Using VASP and PBEsol, we calculated the net spin moment per atom and volume per atom for 8 crystals of three elements, and the table shows the results. Mean atomic masses need no calculations of this kind, since the formula fixes them.

```
crystal  structure  net moment per atom (μB)  volume per atom (Å³)  mean atomic mass (u)
ZnCoSe2         Cm                      0.00                  20.7                  70.6
Mn3Se2S       C2/m                      0.00                  17.7                  59.1
FeSbS3         R3c                      0.00                  17.4                  54.8
CePO4       P6_222                      0.17                  15.6                  39.2
FeCoPd        I4mm                      1.58                  12.3                  73.7
Pr2V2O7      Fd-3m                      0.55                  11.7                  45.1
GaFe3O       Pm-3m                      1.05                  10.7                  50.7
Nb2CrN3     I4/mmm                      0.42                   9.9                  46.6
```

The 3 crystals that contain iron have a mean net spin moment per atom of 0.88 μB, compared with 0.23 μB for the rest. There is a clear tendency here for a larger net spin moment per atom to come with a smaller volume per atom. FeCoPd and Nb2CrN3 go against this trend. FeCoPd has the larger net spin moment per atom (1.58 μB against 0.42 μB), yet its volume per atom is larger, at 12.3 Å³ against 9.9 Å³.